The table below lists the ionisation energy and electron affinity of 15 single layers, all calculated with r2SCAN in VASP 6.6.1. Before these calculations, all structures had been relaxed using rev-vdW-DF2.

```json
[
  {"crystal": "MoO3", "ionisation energy (eV)": 8.9, "electron affinity (eV)": 6.9},
  {"crystal": "VCl3", "ionisation energy (eV)": 6.5, "electron affinity (eV)": 6.0},
  {"crystal": "Ag2ReCl6", "ionisation energy (eV)": 6.7, "electron affinity (eV)": 5.3},
  {"crystal": "CrBr3", "ionisation energy (eV)": 7.0, "electron affinity (eV)": 4.8},
  {"crystal": "CrAgP2Se6", "ionisation energy (eV)": 5.7, "electron affinity (eV)": 4.6},
  {"crystal": "MoS2", "ionisation energy (eV)": 6.1, "electron affinity (eV)": 4.3},
  {"crystal": "BP", "ionisation energy (eV)": 5.3, "electron affinity (eV)": 4.2},
  {"crystal": "PbCl2", "ionisation energy (eV)": 7.7, "electron affinity (eV)": 4.1},
  {"crystal": "GeBi2Te4", "ionisation energy (eV)": 5.4, "electron affinity (eV)": 4.1},
  {"crystal": "MoTe2", "ionisation energy (eV)": 5.0, "electron affinity (eV)": 3.8},
  {"crystal": "CdSnP2S6", "ionisation energy (eV)": 5.9, "electron affinity (eV)": 3.7},
  {"crystal": "Si3H", "ionisation energy (eV)": 4.8, "electron affinity (eV)": 3.7},
  {"crystal": "GeSe", "ionisation energy (eV)": 4.6, "electron affinity (eV)": 3.3},
  {"crystal": "Ge2SeS", "ionisation energy (eV)": 4.8, "electron affinity (eV)": 3.2},
  {"crystal": "Pb3SO6", "ionisation energy (eV)": 6.2, "electron affinity (eV)": 3.1}
]
```

Of all the entries, MoO3 comes out with the largest electron affinity (6.9 eV) and Pb3SO6 with the smallest electron affinity (3.1 eV). On the whole, crystals with a higher ionisation energy also have a larger electron affinity, though the trend is not strict. This does not hold for Pb3SO6 and BP. The ionisation energy of Pb3SO6 is higher (6.2 eV against 5.3 eV), but its electron affinity of 3.1 eV is smaller than the 4.2 eV of BP. Likewise, PbCl2 and CrAgP2Se6 do not follow the trend. The ionisation energy of PbCl2 is higher, at 7.7 eV against 5.7 eV for CrAgP2Se6, yet the electron affinity of PbCl2, 4.1 eV, is smaller than that of CrAgP2Se6, 4.6 eV. The 4 crystals that contain sulfur have a mean electron affinity of 3.6 eV, compared with 4.6 eV for the rest.